None of the numbers below were measured. The maximum atomic spin moment and density of states near the Fermi level of these 8 point defects in crystals that contain phosphorus were calculated with PBEsol in VASP 6.6.1.

| crystal | crystal structure | defect | max. spin moment of an atom (μB) | DOS within 0.4 eV of the Fermi level (states/eV per atom) |
|---|---|---|---|---|
| Li2Fe2AsP | P4mm | Fe-on-As antisite, cell of 24 atoms | 2.535 | 0.637 |
| MnNiP | P-62m | 16.7% Cu | 2.157 | 0.657 |
| NaMnP | P4/nmm | O interstitial, cell of 25 atoms | 1.943 | 0.583 |
| CsMn2P2 | I4/mmm | Ba-doped, cell of 25 atoms | 1.846 | 0.698 |
| Co3Ni3As4P2 | Cm | Co-on-P antisite (next to 3 Co and 2 Ni), cell of 24 atoms | 1.712 | 0.586 |
| Co2PBr | P-6m2 | 25% Fe | 1.430 | 0.748 |
| FeNiP | P-62m | 11.1% As | 1.343 | 0.648 |
| FeP | Pnma | Te-doped, +4.5% biaxial strain in the (001) plane, cell of 32 atoms | 0.779 | 0.584 |

There is no clear trend linking density of states near the Fermi level and maximum atomic spin moment among these crystals. No crystal in the table exceeds the density of states near the Fermi level of Co2PBr with 25% Fe, at 0.748 states/eV per atom, and none falls below that of the O interstitial in NaMnP, at 0.583 states/eV per atom. With 0.586 states/eV per atom and 0.584 states/eV per atom, the Co-on-P antisite in Co3Ni3As4P2 and Te-doped FeP are almost twins in density of states near the Fermi level. Their maximum atomic spin moment is another matter: 1.712 μB for the Co-on-P antisite in Co3Ni3As4P2, 0.779 μB for Te-doped FeP.